For 11 crystals of space group Imm2 that contain phosphorus, the band gaps were calculated with r2SCAN+rVV10 using VASP. The results are collected in the following table. All calculations were performed on structures that had been relaxed beforehand with r2SCAN. The column for mean atomic mass is computed from the formula of each crystal and is independent of the method used.

| crystal | mean atomic mass (u) | band gap (eV) |
|---|---|---|
| TaNbAsP | 95 | 0.00 |
| In3SbP2 | 88 | 0.29 |
| In5As3P2 | 86 | 0.37 |
| TaNbP2 | 84 | 0.00 |
| AlIn2SbP2 | 73 | 0.66 |
| Ga5As4P | 68 | 1.16 |
| AlGa2AsP2 | 51 | 1.76 |
| In2B3P5 | 42 | 0.29 |
| NiSi2P3 | 35 | 0.00 |
| Al3PN2 | 23 | 0.00 |
| B3PN2 | 15 | 1.00 |

Among the crystals in the table, 4 contain arsenic. Their mean band gap is 0.82 eV, while that of the rest is 0.32 eV. Sorting the crystals by mean atomic mass does not bring out any consistent trend in the band gap.